We calculated the minimum direct gaps of 7 crystals that contain tellurium with PBEsol in GPAW and give the results in the table. Before these calculations, the structures had been relaxed with r2SCAN. The mean atomic mass is read off the formula, so it does not depend on the calculations.

```
crystal,mean atomic mass (u),minimum direct gap (eV)
TeSeO4 (Ima2),45.1,2.978
GaInTeS2 (Imm2),75.3,1.672
ZnBeTeSe (Pmm2),70.2,1.460
MgZnTe2 (P3m1),86.2,1.247
Zn3CdTe2S2 (Cmm2),78.5,0.664
Pb2TeS (R-3m),143.5,0.504
Ge2PbTe3 (Immm),122.5,0.500
```

The minimum direct gap is largest for TeSeO4 (2.978 eV) and smallest for Ge2PbTe3 (0.500 eV). In most cases a crystal whose minimum direct gap is larger than another's has a mean atomic mass that is lower. One case against the tendency: GaInTeS2 has a minimum direct gap of 1.672 eV and ZnBeTeSe one of 1.460 eV, but the mean atomic mass of GaInTeS2 (75.3 u) is higher than that of ZnBeTeSe (70.2 u).